The net spin moment per atom and mean nearest-neighbour distance of crystals of four elements

The table lists 11 crystals of four elements. For each one it gives the net spin moment per atom and mean nearest-neighbour distance. All values were calculated with PBEsol in Quantum ESPRESSO.

| crystal | net moment per atom (μB) | mean nearest-neighbour distance (Å) |
|---|---|---|
| Fe3CoNiPd (Amm2) | 1.75 | 2.4830 |
| Fe2CoNi4Pt (Pmmm) | 1.30 | 2.4659 |
| MnHgSeS (P3m1) | 1.24 | 2.4447 |
| CrFeAsP (P3m1) | 0.59 | 2.3277 |
| MnAsPO6 (P312) | 0.56 | 1.7883 |
| Cs2KCrF6 (Fm-3m) | 0.30 | 2.2309 |
| VPbSeO2 (P4/mmm) | 0.21 | 2.2297 |
| Ca2NiMoO6 (Fm-3m) | 0.20 | 2.0665 |
| HfRuSn2O6 (P4/mmm) | 0.11 | 2.1424 |
| TiCo6Si3Ge3 (P3m1) | 0.02 | 2.3734 |
| ZnCr4CuO8 (I-4m2) | 0.00 | 1.9525 |

As a rule, the mean nearest-neighbour distance goes up with the net spin moment per atom. It is a tendency, not a law. Not every crystal fits. MnAsPO6 has a larger net spin moment per atom than TiCo6Si3Ge3, 0.56 μB against 0.02 μB. Yet its mean nearest-neighbour distance is smaller, 1.7883 Å against 2.3734 Å.